In this exercise we examine 13 films that contain bismuth. The table reports their mean nearest-neighbour distance and minimum direct gap, each calculated with PBE as implemented in Quantum ESPRESSO 7.5.

| crystal | crystal structure | film | mean nearest-neighbour distance (Å) | minimum direct gap (eV) |
|---|---|---|---|---|
| SrBiBrO2(100) | Cmcm | 8.8 Å | 2.44 | 1.322 |
| LiBiO3(11-20) | R-3c | 5.5 Å | 2.00 | 0.422 |
| In2BiSb(11-20) | R3m | 9.5 Å | 2.89 | 0.399 |
| K5Ca2Bi3(100) | I4/mmm | 5.7 Å | 3.43 | 0.337 |
| Bi2SeO2(100) | I4/mmm | 7.9 Å | 2.32 | 1.567 |
| Li3Bi(0001) | – | 8 Å, Li at the surface | 2.73 | 0.930 |
| Ba2TaBiO6(010) | C2/m | 12.2 Å | 2.14 | 2.624 |
| Na3Li3Bi2(11-20) | P-6m2 | 10.4 Å | 2.95 | 0.380 |
| Ga2BiP(11-20) | R3m | 8.4 Å | 2.48 | 0.714 |
| MgSnBi2(11-20) | R3m | 4.8 Å | 2.86 | 0.689 |
| BiS2(001) | C2/m | 4.4 Å | 2.41 | 1.513 |
| ZnHgBiBr(11-20) | P3m1 | 9.4 Å | 2.69 | 0.491 |
| LaBiS3(11-20) | P3m1 | 4.6 Å | 2.69 | 1.563 |

A general tendency may be observed here: the larger the minimum direct gap, the smaller, as a rule, the mean nearest-neighbour distance. The tendency does not hold in every case. Compare LaBiS3(11-20) and LiBiO3(11-20): the former has the larger minimum direct gap (1.563 eV against 0.422 eV), but its mean nearest-neighbour distance is larger (2.69 Å against 2.00 Å). Among these crystals, K5Ca2Bi3(100) has the largest mean nearest-neighbour distance and LiBiO3(11-20) the smallest.